Calculations with LAK in VASP give the minimum direct gaps of the 14 crystals of three elements listed in the table below. The structures used here are not relaxed with the present method but had been relaxed earlier with rev-vdW-DF2. Unlike the other columns, the mean atomic mass is not calculated but follows from the formula alone.

```
crystal   structure  mean atomic mass (u)  minimum direct gap (eV)
SnSb2Te4       R-3m                 124.7                     0.16
Cd2SeS       P4/nmm                  84.0                     1.41
Pb3SO6         Cmcm                  75.0                     2.99
Cd3Sn5S8       Fmm2                  74.2                     0.39
PdBrCl           Cc                  73.9                     1.46
Ge2SeS       P2_1/m                  64.1                     1.44
MoSnS4        P-6m2                  57.1                     1.24
ZrSnS4         C2/m                  56.4                     1.00
GeSnO2         P4mm                  55.8                     2.36
MgSn2O3      P4/nmm                  51.6                     2.08
PdSeO3       P2_1/m                  46.7                     1.78
ZnGeO2         P4mm                  42.5                     2.51
PbC2O4          P-1                  42.2                     3.20
Al3B5N8        Pmm2                  15.4                     3.45
```

The minimum direct gap spans a range from 0.16 eV for SnSb2Te4 up to 3.45 eV for Al3B5N8. The minimum direct gap tends to run against the mean atomic mass. Crystals whose mean atomic mass is higher mostly show a smaller minimum direct gap, though not in every case. Pb3SO6 is an exception: its mean atomic mass is higher than that of ZrSnS4 (75.0 u against 56.4 u), yet its minimum direct gap is larger, 2.99 eV against 1.00 eV. The mean atomic mass of Pb3SO6 (75.0 u) is close to that of Cd3Sn5S8 (74.2 u). Their minimum direct gap, however, differs clearly, 2.99 eV against 0.39 eV. Taking the 6 crystals that contain oxygen on their own, we find a mean minimum direct gap of 2.49 eV. For the remaining crystals the mean is 1.32 eV.